# Calculated electron affinity, band gap and ionisation energy of films that contain aluminium

We calculated the electron affinity, band gap and ionisation energy of 9 films that contain aluminium with HSE03. The runs were done in VASP. The table shows the results. Before these calculations, the structures were relaxed with PBEsol.

| crystal | crystal structure | film | electron affinity (eV) | band gap (eV) | ionisation energy (eV) |
|---|---|---|---|---|---|
| ScAlN2(010) | C2/m | 7.6 Å | 2.697 | 1.54 | 4.24 |
| Al4Sb3As(010) | Cm | 10.7 Å | 4.330 | 0.93 | 5.26 |
| Al3B5Sb2N10(11-20) | – | 7 Å, Sb at the surface | 2.601 | 2.98 | 5.58 |
| Al6SbAs2P3(100) | C2 | 18.0 Å | 4.368 | 1.25 | 5.62 |
| Al2AsP(11-20) | R3m | 5.9 Å | 5.041 | 0.75 | 5.79 |
| Al3As2P(11-20) | P3m1 | 7.9 Å | 4.186 | 1.66 | 5.85 |
| AlInP2(11-20) | R3m | 4.0 Å | 3.517 | 2.56 | 6.07 |
| Al5As3P2(010) | Cm | 4.0 Å | 3.565 | 2.57 | 6.14 |
| AlH3(010) | Pnnm | 3.7 Å | 2.664 | 4.12 | 6.79 |

The electron affinity and the band gap tend to move in opposite directions. A larger electron affinity mostly goes with a smaller band gap. One exception is Al5As3P2(010). It has a larger electron affinity than ScAlN2(010) (3.565 eV against 2.697 eV), but a larger band gap (2.57 eV against 1.54 eV). The mean electron affinity is 4.298 eV for the crystals that contain arsenic. There are 5 of them. The mean for all other crystals is 2.870 eV.